Here are Debye temperature and shear modulus for 17 crystals of space group C2. None of these are measured. They were calculated with PET-OMAD-S in UPET.

| crystal | elastic Debye temperature (K) | shear modulus (GPa) |
|---|---|---|
| ZnHgSnSe2S2 | 197.33 | 17 |
| Nb6As5P | 407.06 | 78 |
| Si8Ge2SnC | 454.22 | 48 |
| Hf5TiMo2N4 | 388.07 | 93 |
| Ta3NbP4 | 427.32 | 105 |
| Zn4SiSn3P8 | 359.20 | 39 |
| Si8Ge3Sn | 414.04 | 44 |
| Zn2Si2AsP3 | 446.24 | 50 |
| TaNbP2 | 444.01 | 100 |
| Ta4As3P | 362.29 | 95 |
| Cd2AsP3 | 265.52 | 25 |
| Al3Ga6In2SbP12 | 313.53 | 27 |
| Li2In4Bi2Se3S | 155.46 | 11 |
| BeAg2SiS4 | 242.30 | 15 |
| SiGe4Sn | 284.61 | 32 |
| TaNb3N4 | 651.95 | 190 |
| K4Na4SiGe3As8 | 167.47 | 8 |

There is a tendency here. A higher Debye temperature mostly means a higher shear modulus. Si8Ge2SnC and Ta4As3P are one exception. The Debye temperature of Si8Ge2SnC is higher (454.22 K against 362.29 K). But its shear modulus is lower (48 GPa against 95 GPa).

Split the table in two. The 3 crystals that contain sulfur have a mean Debye temperature of 198.36 K. The rest have a mean of 384.68 K. The Debye temperature ranges from 155.46 K for Li2In4Bi2Se3S to 651.95 K for TaNb3N4.